Recorded below are the Young's modulus and transverse speed of sound of 16 crystals of space group Imm2. Every value was calculated with PBE using VASP. Whether all of these crystals can actually be made is not established by calculations of this kind, and some exist only as theoretical structures.

```
crystal     Young's modulus (GPa)  transverse speed of sound (km/s)
ZnHg2TeS2                    48.0                             1.647
In5AsP4                      77.2                             2.512
Al3SbAsP                     93.4                             3.272
Zn2CdTeS2                    57.5                             2.123
Mg3Se2S                      46.7                             2.474
Ga5Sb2As2P                   88.8                             2.674
Al2B3PN4                    412.7                             7.298
In3SbAsP                     61.5                             2.157
Ga3SbAsP                     92.2                             2.763
MgCd2Te2S                    38.0                             1.736
ZnHg2S3                      53.3                             1.763
GaIn4As3P2                   75.2                             2.436
Al4InSb5                     67.4                             2.466
ZnHg2Te3                     40.6                             1.496
Zn4HgTeSe4                   58.8                             1.977
In3AsP2                      74.0                             2.445
```

- Of the crystals in the table, Al2B3PN4 has the highest transverse speed of sound, at 7.298 km/s, and ZnHg2Te3 the lowest, at 1.496 km/s.
- On the whole, the transverse speed of sound is higher where the Young's modulus is higher.
- An exception is In3SbAsP: its Young's modulus is higher than that of Mg3Se2S (61.5 GPa against 46.7 GPa), yet its transverse speed of sound is lower (2.157 km/s against 2.474 km/s).
- The same holds for GaIn4As3P2 relative to Al4InSb5. Its Young's modulus is higher (75.2 GPa against 67.4 GPa), while its transverse speed of sound is lower (2.436 km/s against 2.466 km/s).
- Each step down the group gives a lower value of transverse speed of sound: Al3SbAsP 3.272 km/s, Ga3SbAsP 2.763 km/s, In3SbAsP 2.157 km/s.